Listed here are 19 crystals of three elements with their mean nearest-neighbour distance and density, each obtained from an optB88-vdW calculation in SIESTA 5.4.2.

```
crystal	structure	mean nearest-neighbour distance (Å)	density (g/cm³)
RbNiCl3	P6_3/mmc	2.621	3.4
CdCoSe2	P-4m2	2.642	5.7
AgBiO3	R-3	2.231	8.0
Mn3SnN	P-4m2	2.136	8.0
TiCoSb	half-Heusler	2.560	7.3
GaInN2	R3m	2.027	6.3
GaAgO2	R-3m	2.052	6.9
NbSbCl	R3m	2.699	5.9
Si3Ge4C	P3m1	2.280	4.0
NiIrSi2	Pmn2_1	2.378	9.2
TiIrSb	half-Heusler	2.681	10.1
Cd3Ag2Sn	C2/m	3.023	8.7
TaIrSi	Pnma	2.500	14.7
Nb6C2N	P312	2.183	7.9
ScVSi2	Pmn2_1	2.504	4.0
Rb2Zr2O5	P4/mmm	2.253	4.7
ZrNbN2	P-6m2	2.245	7.7
Ta5WC6	C2/m	2.228	14.4
ScAlO3	R32	1.973	3.9
```

No clear connection between mean nearest-neighbour distance and density appears in these results. At 3.023 Å, the mean nearest-neighbour distance of Cd3Ag2Sn is the largest in the set, while ScAlO3 comes lowest with 1.973 Å. The mean nearest-neighbour distance of AgBiO3 (2.231 Å) is close to that of Ta5WC6 (2.228 Å), but the density is not: 8.0 g/cm³ compared with 14.4 g/cm³.